Below are calculated values of the volume per atom and maximum zone-centre phonon frequency without LO shift for 10 crystals of space group P-6m2, obtained with PET-OMat-S in UPET 0.3.1.

| crystal | volume per atom (Å³) | max. phonon at Γ, no LO shift (cm⁻¹) |
|---|---|---|
| RuMo2N3 | 10.3 | 604 |
| HfTaN2 | 11.1 | 557 |
| TiVC2 | 11.4 | 677 |
| Cu6TeC | 14.4 | 733 |
| Li6TeC | 15.5 | 559 |
| In2NiCu2Pd | 15.7 | 210 |
| CaLiPb | 26.3 | 321 |
| Mg4As2Se | 27.9 | 421 |
| Y2MgSe4 | 32.5 | 288 |
| BaSrZr2Te6 | 34.4 | 219 |

Cu6TeC stands out with the highest maximum zone-centre phonon frequency without LO shift, 733 cm⁻¹, whereas the lowest value, 210 cm⁻¹, is found for In2NiCu2Pd. The volume per atom tends to run against the maximum zone-centre phonon frequency without LO shift, being smaller for most crystals whose maximum zone-centre phonon frequency without LO shift is higher.

A counterexample is Cu6TeC, whose maximum zone-centre phonon frequency without LO shift (733 cm⁻¹) is higher than that of RuMo2N3 (604 cm⁻¹) but whose volume per atom (14.4 Å³) is larger than the value for RuMo2N3 (10.3 Å³). Taken as a group, the 3 crystals that contain carbon average 656 cm⁻¹ in maximum zone-centre phonon frequency without LO shift, against 374 cm⁻¹ for all other entries.